### Crystals that contain vanadium: calculated formation energy, maximum atomic spin moment, volume per atom and Fermi velocity

The table lists the formation energy, maximum atomic spin moment, volume per atom and Fermi velocity of 6 crystals that contain vanadium, calculated with PBEsol in the unnamed plane-wave code.

\begin{tabular}{lrrrrr}
\hline
crystal & structure & formation energy (eV/atom) & max. spin moment of an atom (μB) & volume per atom (Å³) & mean Fermi velocity (×10⁵ m/s) \\
\hline
VF2 & fluorite & -2.14 & 2.4 & 10.983 & 1.92 \\
ZrVGe2 & P4/mmm & -0.26 & 0.5 & 17.725 & 2.54 \\
VPtSi & half-Heusler & -0.37 & 1.4 & 15.273 & 3.53 \\
VPbO2 & R-3m & -1.61 & 1.5 & 14.216 & 2.12 \\
VAgSe2 & R-3m & -0.33 & 1.8 & 18.926 & 1.54 \\
VAlAsN & P3m1 & -0.30 & 1.5 & 15.580 & 3.12 \\
\hline
\end{tabular}

The largest maximum atomic spin moment in the table belongs to VF2 (2.4 μB), the smallest to ZrVGe2 (0.5 μB). The Fermi velocity generally runs against the maximum atomic spin moment: a larger maximum atomic spin moment mostly comes with a lower Fermi velocity. VF2 has a larger maximum atomic spin moment than VAgSe2 (2.4 μB against 1.8 μB), yet its Fermi velocity is higher: 1.92 ×10⁵ m/s against 1.54 ×10⁵ m/s.